## Computed band gap, volume per atom and transverse speed of sound for crystals that contain aluminium

The values below are calculated with PBEsol in Quantum ESPRESSO 7.5 and cover the band gap, volume per atom and transverse speed of sound of 11 crystals that contain aluminium. Unlike the other columns, the mean atomic mass comes directly from the formula rather than from the calculations.

| crystal | structure | band gap (eV) | mean atomic mass (u) | volume per atom (Å³) | transverse speed of sound (km/s) |
|---|---|---|---|---|---|
| SrAl2Te4 | I422 | 1.3 | 93.14 | 31.9 | 1.894 |
| Al2GaBi2P | Imm2 | 0.0 | 95.44 | 27.5 | 2.196 |
| ZnAl2Se4 | I-4 | 2.2 | 62.18 | 23.5 | 2.425 |
| BaAl4 | Fmmm | 0.0 | 49.05 | 22.9 | 3.019 |
| LiAlAu2 | Heusler | 0.0 | 106.97 | 14.9 | 1.804 |
| Al2InNi3 | P-3m1 | 0.0 | 57.48 | 12.9 | 2.869 |
| Sc2AlN3 | I-4m2 | 2.0 | 26.49 | 12.9 | 3.954 |
| Al3NiRu2 | P-3m1 | 0.0 | 56.96 | 12.7 | 3.996 |
| AlN | P4_2/mnm | 3.7 | 20.49 | 10.9 | 5.561 |
| GaAl3N4 | P-43m | 3.3 | 25.84 | 10.7 | 5.354 |
| AlGaO3 | cubic perovskite | 0.0 | 28.94 | 9.6 | 3.795 |

Of all crystals listed, AlN shows the highest transverse speed of sound, at 5.561 km/s, while LiAlAu2 shows the lowest, at 1.804 km/s. A higher transverse speed of sound largely goes together with a lower mean atomic mass, though not for every pair of crystals. Compared with AlGaO3, Al3NiRu2 has a higher transverse speed of sound (3.996 km/s against 3.795 km/s) but a higher mean atomic mass (56.96 u against 28.94 u), contrary to the trend. The mean transverse speed of sound is 4.956 km/s among the 3 crystals that contain nitrogen and 2.750 km/s among the others.